Maximum atomic spin moment and lattice parameter a for crystals with the fluorite structure: calculated values

For 6 crystals with the fluorite structure, the maximum atomic spin moment and lattice parameter a were calculated with PBE, using GPAW, and are collected in the following table. The mean atomic mass in the table was not calculated but follows from the formula of each crystal.

```
crystal,max. spin moment of an atom (μB),mean atomic mass (u),a (Å)
FeCu2,2.70,61,5.60
CoCu2,1.60,62,5.54
TiF2,1.51,29,5.18
VO2,1.11,28,4.76
CrO2,2.08,28,4.71
CrH2,0.85,18,4.11
```

The maximum atomic spin moment and the lattice parameter a broadly rise together: the crystals with a larger maximum atomic spin moment mostly have a larger lattice parameter a. Against this tendency, CrO2 has a larger maximum atomic spin moment than TiF2 (2.08 μB against 1.51 μB) and still a smaller lattice parameter a (4.71 Å against 5.18 Å).